# Calculated values of density of states near the Fermi level, band gap and mean nearest-neighbour distance: crystals that contain germanium

This entry collects density of states near the Fermi level, band gap and mean nearest-neighbour distance for 9 crystals that contain germanium. The values come from rVV10 calculations carried out in VASP 6.6.1.

| crystal | structure | DOS within 0.2 eV of the Fermi level (states/eV per atom) | band gap (eV) | mean nearest-neighbour distance (Å) |
|---|---|---|---|---|
| V3Ge | Pm-3n | 1.58 | 0.0 | 2.47 |
| Ti2VSi4Ge2 | C222 | 0.37 | 0.0 | 2.58 |
| GeSb2Se4 | R-3m | 0.23 | 0.0 | 2.84 |
| Pd2GeSn | Pmn2_1 | 0.29 | 0.0 | 2.63 |
| Ge2Te | Cmcm | 0.16 | 0.0 | 2.59 |
| GeSe | NiAs type | 0.11 | 0.0 | 2.90 |
| Si5GeC4 | P3m1 | 0.18 | 0.0 | 1.96 |
| MgGe2SnO5 | P3m1 | 0.09 | 0.0 | 2.06 |
| GeS | NiAs type | 0.08 | 0.0 | 2.78 |

The mean nearest-neighbour distance ranges from 1.96 Å for Si5GeC4 to 2.90 Å for GeSe. No clear trend links the mean nearest-neighbour distance to the density of states near the Fermi level among these crystals.